Surface energy and mean nearest-neighbour distance of films that contain aluminium

The table below lists the surface energy and mean nearest-neighbour distance of 11 films that contain aluminium, calculated with PET-OMAD-S in UPET.

```
crystal           crystal structure    film  surface energy (J/m²)  mean nearest-neighbour distance (Å)
CaLiAlF6(11-20)                P312  10.0 Å                  0.723                                1.837
MgAlGaO4(11-20)                 R3m   6.3 Å                  0.928                                1.856
Sc2Al2InN5(110)                C2/m   8.8 Å                  2.294                                1.977
AlN(001)                  rock salt   6.1 Å                  1.501                                2.008
Al3As2N(100)                  I-4m2   9.4 Å                  0.652                                2.159
Al3InP4(11-20)                 P3m1   4.0 Å                  0.739                                2.330
Al3CuPt(11-20)                 P3m1   8.4 Å                  1.293                                2.484
ZnAlSbTe(11-20)                 R3m   6.5 Å                  0.481                                2.611
CaAl2SiPb(11-20)               P3m1   4.3 Å                  0.685                                2.640
GaAlSb2(11-20)                  R3m   6.6 Å                  0.573                                2.645
ZrAl2(10-10)               P6_3/mmc   9.1 Å                  1.750                                2.731
```

The largest mean nearest-neighbour distance in the table is found for ZrAl2(10-10) (2.731 Å), and the smallest mean nearest-neighbour distance for CaLiAlF6(11-20) (1.837 Å). No consistent tendency linking mean nearest-neighbour distance to surface energy can be made out from these data. A pair with nearly identical mean nearest-neighbour distance is Sc2Al2InN5(110) and AlN(001), at 1.977 Å and 2.008 Å. Their values of surface energy, 2.294 J/m² and 1.501 J/m², are quite different.